For 17 films that contain molybdenum, the work function and density of states near the Fermi level were computed at the LDA level with SIESTA. The results are collected in the table. Structural relaxation was carried out in advance with PBEsol.

```
crystal          crystal structure                     film  work function (eV)  DOS within 0.2 eV of the Fermi level (states/eV per atom)
WMo(010)                      Cmmm                   11.1 Å                 4.6                                                        0.7
VMoN2(11-20)                 P-6m2                    5.7 Å                 4.3                                                        0.6
Al12Mo(001)                   Im-3                    7.5 Å                 4.0                                                        0.4
ZrMoN2(11-20)                P-6m2                    8.8 Å                 3.6                                                        0.5
TiMoN2(10-10)                P-3m1                    9.8 Å                 4.2                                                        0.4
TiNi2Pt2Mo(010)                 Cm                    6.8 Å                 4.4                                                        1.1
W2Mo(10-10)              CdI2 type                   11.6 Å                 4.1                                                        0.7
HfMoCN(11-20)                 P3m1                    7.4 Å                 3.9                                                        0.6
Ta3W5Mo2(100)                    –   8 Å, Mo at the surface                 3.7                                                        1.2
Mo6C5(110)                    C2/m                    8.8 Å                 4.1                                                        0.5
TaNbMoP3(10-10)                  –  10 Å, Mo at the surface                 4.5                                                        0.6
WMoSi3Ge(010)                 Amm2                    6.9 Å                 4.4                                                        0.7
W4Mo(100)                     C2/m                   12.9 Å                 4.1                                                        0.7
WMoN2(11-20)                  P3m1                    8.7 Å                 4.3                                                        0.6
W3Mo2(010)                    Fmmm                    8.9 Å                 4.8                                                        0.8
MoN(11-20)                 WC type                    4.3 Å                 4.2                                                        0.7
Ti2Mo2CN(100)                I-4m2                    8.4 Å                 3.8                                                        0.7
```

Within this set of crystals, the work function shows no evident dependence on the density of states near the Fermi level. Of all entries, the work function is largest for W3Mo2(010) (4.8 eV) and smallest for ZrMoN2(11-20) (3.6 eV).